For 13 crystals that contain bromine, the effective hole mass and band gap were calculated with rev-vdW-DF2, using CP2K 2026.2. The results are given in the following table. The column for the mean atomic mass was determined by the formula of each compound, not by the calculations.

<table>
<tr><th>crystal</th><th>structure</th><th>hole mass (mₑ)</th><th>band gap (eV)</th><th>mean atomic mass (u)</th></tr>
<tr><td>CaBrCl</td><td>Cmmm</td><td>2.03</td><td>4.655</td><td>51.81</td></tr>
<tr><td>BrF3</td><td>Cmc2_1</td><td>1.90</td><td>1.915</td><td>34.22</td></tr>
<tr><td>Na6BrCl5</td><td>Cmmm</td><td>1.32</td><td>4.746</td><td>32.92</td></tr>
<tr><td>PbBrCl</td><td>Cmmm</td><td>1.17</td><td>2.678</td><td>107.52</td></tr>
<tr><td>WBr2O2</td><td>Pmma</td><td>1.16</td><td>0.571</td><td>75.13</td></tr>
<tr><td>Ga2AsBr</td><td>Pmn2_1</td><td>1.11</td><td>0.712</td><td>73.57</td></tr>
<tr><td>SrCaBrCl3</td><td>R3m</td><td>1.03</td><td>4.623</td><td>52.33</td></tr>
<tr><td>SrCaBr2Cl2</td><td>R3m</td><td>0.93</td><td>4.343</td><td>59.73</td></tr>
<tr><td>SrCaBr3Cl</td><td>R3m</td><td>0.87</td><td>4.071</td><td>67.14</td></tr>
<tr><td>Bi2Se2IBr</td><td>Pmn2_1</td><td>0.87</td><td>1.309</td><td>130.45</td></tr>
<tr><td>Bi4Se4I3Br</td><td>Pm</td><td>0.85</td><td>1.284</td><td>134.37</td></tr>
<tr><td>SnBrCl</td><td>Cmmm</td><td>0.79</td><td>1.775</td><td>78.02</td></tr>
<tr><td>Bi4Se4IBr3</td><td>Pm</td><td>0.76</td><td>1.226</td><td>126.53</td></tr>
</table>

On the whole, the effective hole mass decreased as the mean atomic mass increased, so that crystals with a higher mean atomic mass mostly had a smaller effective hole mass. An exception to this tendency was PbBrCl: its mean atomic mass was higher than that of SrCaBr2Cl2 (107.52 u against 59.73 u), yet its effective hole mass was larger (1.17 mₑ against 0.93 mₑ). Bi2Se2IBr and SnBrCl also departed from the tendency: the mean atomic mass of Bi2Se2IBr was higher (130.45 u compared with 78.02 u), but its effective hole mass (0.87 mₑ) was larger than the effective hole mass of SnBrCl (0.79 mₑ). With values of mean atomic mass of 51.81 u and 52.33 u, CaBrCl and SrCaBrCl3 were almost alike in this respect, yet their effective hole mass was clearly different: 2.03 mₑ for CaBrCl and 1.03 mₑ for SrCaBrCl3.